Values of band gaps in a set of crystals that contain tantalum

We calculated the band gaps of 10 crystals that contain tantalum with mBJ, using VASP, and list them in the following table. Crystal structures were taken from earlier PBEsol relaxations. The mean atomic mass was obtained from the formula of each crystal, not calculated.

| crystal | mean atomic mass (u) | band gap (eV) |
|---|---|---|
| Ta3SbO10 (Pmm2) | 59 | 2.424 |
| K2TaNbO6 (Pm) | 45 | 2.765 |
| K2TaNbO6 (P4/mmm) | 45 | 2.791 |
| SrTaPbBiO6 (Cm) | 78 | 2.954 |
| Na2TaNbO6 (P4/m) | 42 | 3.077 |
| TaAlO4 (Cmmm) | 45 | 3.285 |
| LaTa2AgO7 (P4/mmm) | 66 | 3.286 |
| MgTaNbO6 (P4_2nm) | 44 | 3.444 |
| LuTaO4 (Cmmm) | 70 | 3.885 |
| TaNbAl2O8 (Cm) | 38 | 4.454 |

The band gap is largest for TaNbAl2O8, at 4.454 eV, and smallest for Ta3SbO10, at 2.424 eV. No clear trend connects mean atomic mass with band gap in this set.